Using PBE+D4 in CP2K, we calculated the mean nearest-neighbour distance, bulk modulus and band gap of 6 crystals of space group Pm-3m, and the results are listed below. The column for mean atomic mass is taken from the formula of each crystal, not from the calculations.

| crystal | mean nearest-neighbour distance (Å) | bulk modulus (GPa) | mean atomic mass (u) | band gap (eV) |
|---|---|---|---|---|
| CsRb3H4 | 3.04 | 12 | 49.17 | 2.485 |
| Cs3RbH4 | 3.12 | 10 | 61.03 | 1.804 |
| As | 2.70 | 87 | 74.92 | 0.000 |
| Lu4Sb3P | 2.96 | 73 | 137.02 | 0.000 |
| Bi | 3.23 | 52 | 208.98 | 0.000 |
| Sb | 3.09 | 60 | 121.76 | 0.000 |

In most cases, the crystals with a larger mean nearest-neighbour distance show a lower bulk modulus. Counterexample: Bi, mean nearest-neighbour distance 3.23 Å, bulk modulus 52 GPa, against CsRb3H4, mean nearest-neighbour distance 3.04 Å, bulk modulus 12 GPa. The mean nearest-neighbour distance is larger for Bi, the bulk modulus higher. As is typical for PBE+D4, the calculated band gaps tend to be smaller than measured values.